## A table of maximum zone-centre phonon frequency without LO shift and Poisson's ratio for crystals that contain lead

We begin with a table of 13 crystals that contain lead. It shows the maximum zone-centre phonon frequency without LO shift and Poisson's ratio of each crystal, calculated in the unnamed plane-wave code with r2SCAN.

| crystal | structure | max. phonon at Γ, no LO shift (cm⁻¹) | Poisson's ratio |
|---|---|---|---|
| CdPbAs2 | I-42d | 199 | 0.31 |
| GePb4C3 | P-43m | 463 | 0.28 |
| TaPbS2 | P6_3/mmc | 391 | 0.33 |
| CdCu2PbTeS3 | Cm | 280 | 0.35 |
| ZrTiPb2O6 | P4/mmm | 744 | 0.28 |
| GePb2C | P-4m2 | 431 | 0.35 |
| CdPb5S6 | C2/m | 248 | 0.29 |
| HfTi2Pb3O9 | Cm | 818 | 0.31 |
| Pb2SeS | P4/mmm | 88 | 0.27 |
| Ge11Pb | P3m1 | 285 | 0.22 |
| RhPb | NiAs type | 179 | 0.35 |
| OsPb | P2_13 | 177 | 0.36 |
| PbS | rock salt | 42 | 0.27 |

Of the crystals in the table, HfTi2Pb3O9 has the highest maximum zone-centre phonon frequency without LO shift, 818 cm⁻¹, and PbS has the lowest, 42 cm⁻¹. We find no clear connection between Poisson's ratio and maximum zone-centre phonon frequency without LO shift among these crystals.